**Table of net spin moments per atom for crystals of space group P4/mmm**

Here we list net spin moments per atom for 11 crystals of space group P4/mmm. The calculations used r2SCAN and were run in VASP 6.6.1. The structures used here come from an earlier relaxation with PBE. Note on mean atomic mass: it is derived from the formula alone.

```
crystal,net moment per atom (μB),mean atomic mass (u)
Mn2InAu,0.00,105.4
CeIn5Rh,0.15,116.7
Sr2HfMnO6,0.31,50.5
RbLaRu2O6,0.40,52.3
Ni9PtRu2,0.97,77.1
Mn6GeSnC2,1.63,54.5
AlFe2Co3,1.69,52.6
Mn6GaPbC2,1.82,63.1
Mn2HgPb,2.15,129.4
Fe9PdPt2,2.32,83.3
Fe9CoPt2,2.38,79.3
```

The net spin moment per atom does not follow the mean atomic mass in any clear way in these data.